### Calculated transverse speed of sound and elastic constant C13 for crystals of space group I-4m2

Here we look at 16 crystals of space group I-4m2. The table shows their transverse speed of sound and elastic constant C13. We calculated these values with PET-MAD-S 1.6+D3(BJ), using UPET 0.3.1.

```json
[
  {"crystal": "Si4GeC5", "transverse speed of sound (km/s)": 6.7, "C13 (GPa)": 128.3},
  {"crystal": "Lu2ScInN4", "transverse speed of sound (km/s)": 3.8, "C13 (GPa)": 98.4},
  {"crystal": "Al2BAsP2", "transverse speed of sound (km/s)": 4.4, "C13 (GPa)": 67.6},
  {"crystal": "GaIn2As2N", "transverse speed of sound (km/s)": 2.5, "C13 (GPa)": 62.9},
  {"crystal": "Zn7Se2S5", "transverse speed of sound (km/s)": 2.7, "C13 (GPa)": 60.2},
  {"crystal": "Al5As3P2", "transverse speed of sound (km/s)": 3.6, "C13 (GPa)": 55.5},
  {"crystal": "In3As2P", "transverse speed of sound (km/s)": 2.2, "C13 (GPa)": 50.1},
  {"crystal": "MgScS2I", "transverse speed of sound (km/s)": 2.3, "C13 (GPa)": 45.7},
  {"crystal": "In5SbAs4", "transverse speed of sound (km/s)": 2.0, "C13 (GPa)": 44.9},
  {"crystal": "Zn3Te2S", "transverse speed of sound (km/s)": 2.3, "C13 (GPa)": 44.4},
  {"crystal": "Zn3Te2Se", "transverse speed of sound (km/s)": 2.2, "C13 (GPa)": 41.8},
  {"crystal": "ZnCd4Te4Se", "transverse speed of sound (km/s)": 1.6, "C13 (GPa)": 37.5},
  {"crystal": "Ga3In2Sb5", "transverse speed of sound (km/s)": 2.1, "C13 (GPa)": 36.4},
  {"crystal": "Mg3Te2S", "transverse speed of sound (km/s)": 2.2, "C13 (GPa)": 36.0},
  {"crystal": "Mg3Te2Se", "transverse speed of sound (km/s)": 2.0, "C13 (GPa)": 34.6},
  {"crystal": "Al2InBi3", "transverse speed of sound (km/s)": 1.9, "C13 (GPa)": 34.0}
]
```

Let us start with the transverse speed of sound. Si4GeC5 has the highest transverse speed of sound in the table, at 6.7 km/s. ZnCd4Te4Se has the lowest, at 1.6 km/s. The elastic constant C13 and the transverse speed of sound tend to move together. Where the elastic constant C13 is higher, the transverse speed of sound is usually higher too. A few crystals may not follow this. Take In5SbAs4 and Mg3Te2S as a counterexample. Their elastic constant C13 values are 44.9 GPa and 36.0 GPa. Their transverse speed of sound values are 2.0 km/s and 2.2 km/s. So In5SbAs4 has the higher elastic constant C13, but its transverse speed of sound is lower. One caution applies here. Some of these crystals exist only on paper. Calculations of this kind do not tell us whether all of them can be made.